### Computed distance to the site's neighbours and change in volume per atom for a set of point defects in crystals that contain molybdenum

The following table collects distance to the site's neighbours and change in volume per atom for 13 point defects in crystals that contain molybdenum. These are calculated values, obtained with PBE using VASP 6.6.1.

```
crystal     crystal structure                                             defect  mean distance to neighbours (Å)  change in volume (%)
ZrMo2             cubic Laves                         Ti-doped, cell of 24 atoms                            3.165                  −0.9
ZrHfMo4                 F-43m                          W-doped, cell of 24 atoms                            3.154                  −1.1
KAgMo2C2                P-6m2                         Pt-doped, cell of 24 atoms                            3.015                  −1.2
NbW2Mo2                  I4mm                                             25% Pb                            2.905                   4.9
Mo3Si                   Pm-3n                         Ga-doped, cell of 32 atoms                            2.768                   0.4
InMo3Te3               P6_3/m                                           16.7% Se                            2.676                  −1.7
WMo2Si6                  C222                                           12.5% Ta                            2.652                   0.7
Pt2MoSi3               Pmc2_1                         Au-doped, cell of 24 atoms                            2.544                   0.6
TaWMo2P4                 Pmm2  6.25% As, −0.8% biaxial strain in the (001) plane                            2.531                   0.5
NiMoP                   P-62m                         As-doped, cell of 27 atoms                            2.307                   1.2
TiV2MoO10                P4mm                                             10% Cl                            2.244                  32.1
Zr4MoC5                  R-3m                          W-doped, cell of 30 atoms                            2.240                  −1.1
TiNb2Mo2N5               P3m1                                              25% V                            2.123                  −1.4
```

The change in volume per atom ranges from −1.7 % for InMo3Te3 with 16.7% Se to 32.1 % for TiV2MoO10 with 10% Cl. In this table the distance to the site's neighbours and the change in volume per atom show no clear relation to each other. Although TiV2MoO10 with 10% Cl and W-doped Zr4MoC5 differ little in distance to the site's neighbours (2.244 Å against 2.240 Å), their changes in volume per atom are clearly apart: 32.1 % against −1.1 %.